**Surface energy, mean nearest-neighbour distance and work function of films that contain silicon**

Below, 8 films that contain silicon are listed together with their surface energy, mean nearest-neighbour distance and work function. All values were obtained from calculations with PBEsol in VASP.

| crystal | crystal structure | film | surface energy (J/m²) | mean nearest-neighbour distance (Å) | work function (eV) |
|---|---|---|---|---|---|
| HfSi(100) | Pnma | 10.2 Å | 2.71 | 2.5381 | 2.87 |
| MoSi2(001) | I4/mmm | 3.9 Å | 2.58 | 2.4775 | 4.42 |
| Mg2SiSnN4(100) | I-4 | 7.1 Å | 2.98 | 1.8549 | 5.42 |
| WMoSi4(100) | C2/m | 7.8 Å | 2.68 | 2.5347 | 4.53 |
| LuOs2Si2(100) | I4/mmm | 4.1 Å | 2.55 | 2.5073 | 4.65 |
| ScAuSi(11-20) | P-6m2 | 8.4 Å | 1.70 | 2.5774 | 4.41 |
| HfMoSi(100) | Pnma | 10.4 Å | 3.19 | 2.5488 | 3.42 |
| PdPtSi(100) | I-4m2 | 6.0 Å | 1.47 | 2.4018 | 4.97 |

A general tendency is observed for the work function to fall as the mean nearest-neighbour distance rises. An exception is formed by ScAuSi(11-20) and HfSi(100): ScAuSi(11-20) has the larger mean nearest-neighbour distance (2.5774 Å against 2.5381 Å), yet its work function is larger (4.41 eV against 2.87 eV). Nearly equal mean nearest-neighbour distance (2.5381 Å for HfSi(100), 2.5347 Å for WMoSi4(100)) does not imply similar work function here, as the values of 2.87 eV and 4.53 eV show.